Using SIESTA at the BLYP level, we calculated the maximum atomic spin moments of 9 crystals that contain cadmium. The table summarizes the results. Before the calculations, each crystal structure was relaxed with PBEsol. The column of mean atomic mass is derived from the formula alone.

| crystal | structure | mean atomic mass (u) | max. spin moment of an atom (μB) |
|---|---|---|---|
| Cr2CdSe4 | spinel | 76 | 3.125 |
| Cr2CdS4 | spinel | 49 | 3.000 |
| CdNi2O4 | spinel | 42 | 0.772 |
| Cr2CdTe4 | spinel | 104 | 3.237 |
| Cd2Co3Ni3N2 | P-4m2 | 61 | 1.080 |
| Cd2Co3Ni3N2 | P4mm | 61 | 1.072 |
| CdNi2O4 | I4_1/amd | 42 | 0.770 |
| CdNi2O4 | I4_1/a | 42 | 0.743 |
| Cd2Co3Ni3N2 | Pmmm | 61 | 0.957 |

A higher mean atomic mass mostly goes with a larger maximum atomic spin moment. Compared with Cr2CdS4, Cd2Co3Ni3N2 (P4mm) has a higher mean atomic mass, 61 u against 49 u, and nevertheless a smaller maximum atomic spin moment, 1.072 μB against 3.000 μB. Crystals that contain chromium, 3 in number, average 3.121 μB in maximum atomic spin moment, while the rest average 0.899 μB. At the extremes of maximum atomic spin moment lie Cr2CdTe4, with 3.237 μB, and CdNi2O4 (I4_1/a), with 0.743 μB.